What follows is a table of mean nearest-neighbour distance, density and formation energy for 11 crystals that contain silicon, all of it calculated with PBE in GPAW 26.7.0.

```
crystal     structure  mean nearest-neighbour distance (Å)  density (g/cm³)  formation energy (eV/atom)
SiO2         I4_1/amd                                 1.78             3.72                      -2.479
SiGe           P6_3mc                                 2.42             3.79                       0.043
Si6GeSn2C7       Imm2                                 1.99             4.44                       0.411
ZrSi4GeN8       F-43m                                 1.92             4.76                      -0.710
Si5Ge4PbC2         Cm                                 2.15             4.78                       0.322
ScTaSi2O8       I-4m2                                 1.72             5.31                      -2.881
SnSiO4         Pmn2_1                                 1.88             5.71                      -1.952
SnSiO4           Pnc2                                 1.80             5.76                      -1.955
WMoSiC           Pmm2                                 2.29            10.21                       0.016
PtSi             Pnma                                 2.44            12.02                      -0.643
TiIr6SiGe5      P-6m2                                 2.52            12.90                      -0.240
```

The formation energy and the mean nearest-neighbour distance largely move in step: the higher the one, the larger the other, as a rule. The rule does not hold for Si6GeSn2C7 compared with PtSi. Its formation energy is higher (0.411 eV/atom versus -0.643 eV/atom), but its mean nearest-neighbour distance is smaller (1.99 Å versus 2.44 Å). Si6GeSn2C7 has the highest formation energy here (0.411 eV/atom), while ScTaSi2O8 sits at the other end with -2.881 eV/atom. On average, the formation energy is -2.317 eV/atom for the 4 crystals that contain oxygen and -0.114 eV/atom for the rest.